Notes on minimum direct gaps in crystals of space group R3m

Table of minimum direct gaps, calculated with TPSS in VASP, covering 13 crystals of space group R3m. These calculations use geometries relaxed earlier with PBEsol. The mean atomic mass is not a calculated result but follows from the formula.

| crystal | mean atomic mass (u) | minimum direct gap (eV) |
|---|---|---|
| AlIn3Sb4 | 107.31 | 0.2 |
| AlIn3As4 | 83.89 | 0.2 |
| GeSe | 75.80 | 0.3 |
| Mg3Hg2SeS4 | 68.13 | 0.4 |
| Cd4Te3Se | 113.93 | 0.6 |
| Zn5Te4Se | 91.63 | 0.9 |
| Al3InAs4 | 61.93 | 1.2 |
| AlIn3P4 | 61.92 | 1.2 |
| InGaZnO4 | 44.85 | 1.3 |
| Si4SnC5 | 29.11 | 1.9 |
| ScZnInO4 | 41.31 | 2.0 |
| BaTiO3 | 46.64 | 2.7 |
| AlGaO3 | 28.94 | 3.1 |

In crystals whose minimum direct gap is larger, the mean atomic mass is mostly lower. Cd4Te3Se goes against this: its minimum direct gap is larger than that of AlIn3As4 (0.6 eV against 0.2 eV), yet its mean atomic mass of 113.93 u is higher than the 83.89 u of AlIn3As4. Mean minimum direct gap: 2.3 eV for the 4 crystals that contain oxygen, 0.8 eV for the rest.